The values below are surface energy and maximum atomic spin moment of 15 films with (10-11) faces, computed with PBEsol as implemented in VASP 6.6.1.

```json
[
  {"crystal": "Fe2Ni(10-11)", "crystal structure": "CdI2 type", "film": "9.9 Å", "surface energy (J/m²)": 2.43, "max. spin moment of an atom (μB)": 2.79},
  {"crystal": "Fe2Ni3(10-11)", "crystal structure": "R-3m", "film": "6.4 Å", "surface energy (J/m²)": 2.74, "max. spin moment of an atom (μB)": 2.84},
  {"crystal": "CoRh(10-11)", "crystal structure": "R-3m", "film": "9.0 Å", "surface energy (J/m²)": 2.51, "max. spin moment of an atom (μB)": 1.78},
  {"crystal": "Ni4Pd(10-11)", "crystal structure": "R-3m", "film": "8.8 Å", "surface energy (J/m²)": 2.24, "max. spin moment of an atom (μB)": 0.80},
  {"crystal": "AlGaFe3(10-11)", "crystal structure": "R-3m", "film": "12.5 Å", "surface energy (J/m²)": 2.06, "max. spin moment of an atom (μB)": 2.17},
  {"crystal": "Fe3Ni2(10-11)", "crystal structure": "R-3m", "film": "9.9 Å", "surface energy (J/m²)": 2.68, "max. spin moment of an atom (μB)": 2.84},
  {"crystal": "Co6Ir(10-11)", "crystal structure": "R-3", "film": "8.3 Å", "surface energy (J/m²)": 2.89, "max. spin moment of an atom (μB)": 1.95},
  {"crystal": "Co2Ni2Cu(10-11)", "crystal structure": "R-3m", "film": "4.2 Å", "surface energy (J/m²)": 2.63, "max. spin moment of an atom (μB)": 1.79},
  {"crystal": "CrB2(10-11)", "crystal structure": "P6/mmm", "film": "7.7 Å", "surface energy (J/m²)": 1.57, "max. spin moment of an atom (μB)": 0.33},
  {"crystal": "Gd2SeO2(10-11)", "crystal structure": "P-3m1", "film": "12.0 Å", "surface energy (J/m²)": 1.50, "max. spin moment of an atom (μB)": 6.78},
  {"crystal": "Ni(10-11)", "crystal structure": "hcp", "film": "7.5 Å", "surface energy (J/m²)": 2.41, "max. spin moment of an atom (μB)": 0.69},
  {"crystal": "Fe2O3(10-11)", "crystal structure": "R-3c", "film": "5.8 Å", "surface energy (J/m²)": 1.69, "max. spin moment of an atom (μB)": 2.41},
  {"crystal": "Ni3Au2(10-11)", "crystal structure": "R-3m", "film": "4.7 Å", "surface energy (J/m²)": 1.53, "max. spin moment of an atom (μB)": 0.77},
  {"crystal": "CoAs2O6(10-11)", "crystal structure": "P-31m", "film": "6.1 Å", "surface energy (J/m²)": 0.93, "max. spin moment of an atom (μB)": 2.53},
  {"crystal": "Ni2Pt(10-11)", "crystal structure": "P-3m1", "film": "10.7 Å", "surface energy (J/m²)": 2.37, "max. spin moment of an atom (μB)": 0.79}
]
```

The largest maximum atomic spin moment in the table belongs to Gd2SeO2(10-11) (6.78 μB), the smallest to CrB2(10-11) (0.33 μB). Across the table, knowing the surface energy of a crystal says little about its maximum atomic spin moment. The 3 crystals that contain oxygen have a mean maximum atomic spin moment of 3.91 μB, the others a mean of 1.63 μB.